Below are 10 crystals that contain zinc with their elastic constant C44, elastic constant C13, density and band gap. Each value was computed in VASP 6.6.1 at the PBEsol level.

```
crystal            C44 (GPa)  C13 (GPa)  density (g/cm³)  band gap (eV)
ZnSO4 (I-4)               15      18.79             2.95            4.6
MgZn3CdS5 (R3m)           21      45.69             3.91            1.6
Zn2GaCuS4 (I-42m)         50      68.40             4.34            1.3
KLiZnTe2 (I-4m2)           7      11.74             4.40            1.5
CaZnSbF (P4/nmm)           1      36.44             5.25            0.2
ZnGa2Te4 (I-4)            29      26.32             5.73            0.9
Zn2AgBO4 (I-42m)          54     139.63             6.27            0.4
HfZnGa2N4 (I-42m)         87     144.75             7.42            2.2
Ti3Zn2W (P4/mmm)          80     110.26             8.30            0.0
MnZn2Au (P4/mmm)          65     119.49            11.28            0.0
```

- Of all entries, HfZnGa2N4 shows the highest elastic constant C13, 144.75 GPa. At the other end is KLiZnTe2, with 11.74 GPa.
- In most cases, where the elastic constant C44 is higher, the elastic constant C13 is higher.
- Not all pairs follow the trend. ZnSO4 has a higher elastic constant C44 than CaZnSbF (15 GPa vs. 1 GPa). Its elastic constant C13 is lower, though: 18.79 GPa vs. 36.44 GPa.